This table holds calculated values of band gap, volume per atom and density for 8 crystals of space group Fmmm that contain chlorine. The calculations used PBEsol and were run in VASP 6.6.1.

```
crystal	band gap (eV)	volume per atom (Å³)	density (g/cm³)
Al2Cl3F3	2.194	17.3	2.6
Cd3Br2Cl2F2	2.103	28.2	4.0
Cs3KPd2Cl8	1.690	34.2	3.2
CsK3Pd2Cl8	1.576	30.5	2.9
Cs2Pb2Br3Cl3	1.496	37.9	4.5
Cs2Pb2IBr2Cl3	1.490	39.2	4.5
Cs2Pb2I3Br2Cl	1.255	43.6	4.8
Cs2AgAuBr2Cl4	0.460	30.0	4.8
```

The density and the band gap tend to move in opposite directions. Where the density is higher, the band gap is mostly smaller. Cd3Br2Cl2F2 and CsK3Pd2Cl8 go against this tendency. Cd3Br2Cl2F2 has the higher density (4.0 g/cm³ against 2.9 g/cm³), yet its band gap, 2.103 eV, is larger than that of CsK3Pd2Cl8, 1.576 eV. Crystals that contain bromine (5 in the table) reach a mean band gap of 1.361 eV, compared with 1.820 eV for the rest. No crystal in the table exceeds the band gap of Al2Cl3F3, and none falls below that of Cs2AgAuBr2Cl4.